This table lists the mean nearest-neighbour distance, electron affinity, ionisation energy and band gap of 6 sheets that contain titanium. All values were calculated with AM05 in SIESTA 5.4.2.

```
crystal     mean nearest-neighbour distance (Å)  electron affinity (eV)  ionisation energy (eV)  band gap (eV)
TiCdCl6                                   2.391                     5.7                    7.73            2.0
TiCdBrCl5                                 2.405                     5.6                    7.43            1.8
TiCdBr3Cl3                                2.450                     5.5                    7.18            1.7
TiCdBr5Cl                                 2.499                     5.5                    6.97            1.5
TiCdBr6                                   2.555                     5.5                    6.92            1.5
TiRuCl6                                   2.364                     4.8                    5.65            0.8
```

Of the crystals listed, TiCdCl6 has the largest electron affinity (5.7 eV) and TiRuCl6 the smallest (4.8 eV). As a rule, the band gap is larger where the electron affinity is larger. This is a tendency, not a strict law.